**Notes on crystals that contain nitrogen: mean nearest-neighbour distance and formation energy**

The table below covers 17 crystals that contain nitrogen. Its columns give the mean nearest-neighbour distance and formation energy. None of these values was measured. They come from SevenNet-l3i5 calculations in SevenNet.

```
crystal     structure  mean nearest-neighbour distance (Å)  formation energy (eV/atom)
SiGeN2O          P2_1                                 1.71                      -1.107
WN          NiAs type                                 2.20                      -0.260
Ti2Al3N3O4      I-4m2                                 1.94                      -1.442
MnCu3N         P4/mmm                                 2.07                       0.052
HfSi4PbN8          P1                                 1.78                      -0.639
Sc2AlN3        Cmc2_1                                 1.96                      -1.616
Zr6CN5           C2/m                                 2.30                      -1.605
WMoN            I-4m2                                 2.08                      -0.181
Ta2NbPN2           Pm                                 2.16                      -0.882
Mn9Ag2IrN3      P-3m1                                 2.11                      -0.153
NbN          wurtzite                                 1.99                      -0.730
Si3Pb3N8          P-6                                 1.87                       0.142
VRuCN            P3m1                                 2.03                      -0.172
NbCr2WN2       P4/nmm                                 2.07                      -0.419
Cu3N           P6_322                                 2.01                       0.418
AlBN2            P3m1                                 1.66                      -0.941
NbVN2          P4/mmm                                 2.15                      -0.897
```

Of all crystals here, Cu3N has the highest formation energy: 0.418 eV/atom. Sc2AlN3 has the lowest formation energy: -1.616 eV/atom. Sort the crystals by the formation energy, and the mean nearest-neighbour distance shows no clear pattern. The 3 crystals that contain aluminium have a mean formation energy of -1.333 eV/atom. For the others the mean is -0.460 eV/atom.